# Computed volume per atom, formation energy and density of states near the Fermi level of selected crystals of space group R3m

The table lists the volume per atom, formation energy and density of states near the Fermi level of 8 crystals of space group R3m, calculated with WC in SIESTA 5.4.2.

```
crystal   volume per atom (Å³)  formation energy (eV/atom)  DOS within 0.2 eV of the Fermi level (states/eV per atom)
GeSn2C                  22.515                        0.66                                                      0.180
Si4Pb                   23.680                        0.28                                                      0.146
Ge9Pb                   25.248                        0.09                                                      0.089
AgInTe2                 34.050                       −0.13                                                      0.184
ZnIn3Pt2                20.704                       −0.39                                                      0.409
ZrRuSiN                 14.120                       −0.62                                                      0.811
ZrWSiN                  14.127                       −0.65                                                      0.636
HfVCN                   10.353                       −1.25                                                      0.446
```

Where the formation energy is higher, the density of states near the Fermi level is usually lower. Compare GeSn2C and Ge9Pb: formation energy 0.66 eV/atom against 0.09 eV/atom, density of states near the Fermi level 0.180 states/eV per atom against 0.089 states/eV per atom. Despite the higher formation energy, GeSn2C has the higher density of states near the Fermi level. ZrRuSiN compared with HfVCN is an exception too. Although the formation energy of ZrRuSiN is higher (−0.62 eV/atom against −1.25 eV/atom), its density of states near the Fermi level is higher: 0.811 states/eV per atom against 0.446 states/eV per atom. The mean density of states near the Fermi level is 0.631 states/eV per atom among the 3 crystals that contain nitrogen and 0.202 states/eV per atom among the others.